**Calculated distance to the site's neighbours, substitution energy and change in volume per atom of manganese-doped crystals**

Below are calculated distance to the site's neighbours, substitution energy and change in volume per atom for 16 manganese-doped crystals. The method throughout is MACE-MPA-0, and the code is MACE.

| crystal | crystal structure | defect | mean distance to neighbours (Å) | substitution energy (eV) | change in volume (%) |
|---|---|---|---|---|---|
| SiS2 | I-42d | Mn-doped, cell of 24 atoms | 2.212 | 1.5 | 2.27 |
| ZrTiNbN3 | I4mm | Mn-doped, cell of 30 atoms | 2.269 | 2.9 | 0.60 |
| ScInCu2 | Heusler | Mn-doped, cell of 32 atoms | 2.827 | 0.9 | 0.51 |
| CoSi | P2_13 | Mn-doped, cell of 32 atoms | 2.534 | 0.3 | 0.36 |
| ZrTiN2 | P4/mmm | Mn-doped, cell of 32 atoms | 2.283 | 2.8 | 0.33 |
| Al3Ir | Cu3Au type | Mn-doped, cell of 32 atoms | 2.733 | 1.4 | 0.25 |
| VN | NiAs type | Mn-doped, cell of 36 atoms | 2.022 | 1.1 | -0.40 |
| Al2Ru | I4/mmm | Mn-doped, cell of 27 atoms | 2.770 | 1.2 | -0.41 |
| TiIr3 | Cu3Au type | Mn-doped, cell of 32 atoms | 2.721 | 2.4 | -0.45 |
| Mo | bcc | Mn-doped, cell of 32 atoms | 2.716 | 0.3 | -0.50 |
| TiTaNbC3 | P3m1 | Mn-doped, cell of 24 atoms | 2.177 | 3.1 | -0.59 |
| Sc2AlInN4 | P2/m | Mn-doped, −0.5% biaxial strain in the (001) plane, cell of 32 atoms | 2.109 | 3.3 | -0.67 |
| Sc3InN4 | Pmm2 | Mn-doped, +2% biaxial strain in the (001) plane, cell of 32 atoms | 2.147 | 3.7 | -0.79 |
| W | Pm-3n | Mn-doped, cell of 32 atoms | 2.778 | 0.0 | -0.83 |
| HfTiSi2 | P2_1/m | Mn-doped, cell of 32 atoms | 2.637 | 1.7 | -1.16 |
| GeSn | R-3m | Mn-doped, cell of 28 atoms | 2.560 | 1.2 | -3.05 |

The largest change in volume per atom belongs to Mn-doped SiS2, with 2.27 %, and the smallest change in volume per atom to Mn-doped GeSn, with -3.05 %. As far as this table goes, the change in volume per atom and the substitution energy are not related in any obvious way.

We treat the defects as neutral, and the defect energies are given for exchange of atoms with the pure elements.